For 15 crystals that contain tin, the table gives the bulk modulus, longitudinal speed of sound and minimum optical phonon frequency as calculated with PET-OMat-S in UPET.

```
crystal                   bulk modulus (GPa)  longitudinal speed of sound (km/s)  min. optical phonon at Γ (cm⁻¹)
Ti2ZnSn (Pmmm)                           103                               5.091                            106.0
Ge3SnS4 (Cmmm)                            66                               4.940                           −140.3
Sn4Te2SeS (P4/mmm)                        50                               3.670                           −116.6
K2SnI6 (P2_1/c)                            6                               1.475                             18.5
Cu2SnBi (P-6m2)                           73                               3.456                             80.2
Ti3Nb3SnSb (R3)                          130                               4.872                             86.1
Si3Sn2C (P3m1)                            74                               5.432                             52.8
NiAgSn2 (P-3m1)                           71                               3.620                             87.2
NiSnTe2 (R-3m)                            59                               3.485                             66.2
Si5SnN8 (Pm)                             176                               8.762                            107.0
Si5Sn2 (R3m)                              65                               5.697                             37.6
Ni2CuAg3Sn2 (Pm)                         101                               3.579                             42.3
NiAgPdSn (Amm2)                          121                               3.893                             20.0
KSnF3 (cubic perovskite)                  43                               4.271                           −151.3
YMgAuSn (F-43m)                           66                               3.322                             59.0
```

Crystals with a higher minimum optical phonon frequency mostly have a higher bulk modulus as well. NiAgSn2 and NiAgPdSn run against this tendency. NiAgSn2 has the higher minimum optical phonon frequency, 87.2 cm⁻¹ against 20.0 cm⁻¹, but its bulk modulus, 71 GPa, is lower than the 121 GPa of NiAgPdSn. The highest minimum optical phonon frequency belongs to Si5SnN8 (107.0 cm⁻¹), the lowest minimum optical phonon frequency to KSnF3 (−151.3 cm⁻¹). The minimum optical phonon frequency is almost equal for Ti2ZnSn and Si5SnN8, at 106.0 cm⁻¹ and 107.0 cm⁻¹. Their bulk modulus differs clearly: 103 GPa against 176 GPa. Convention: a minus sign on a phonon frequency marks it as imaginary. Any such value means that the structure, as given, is not stable.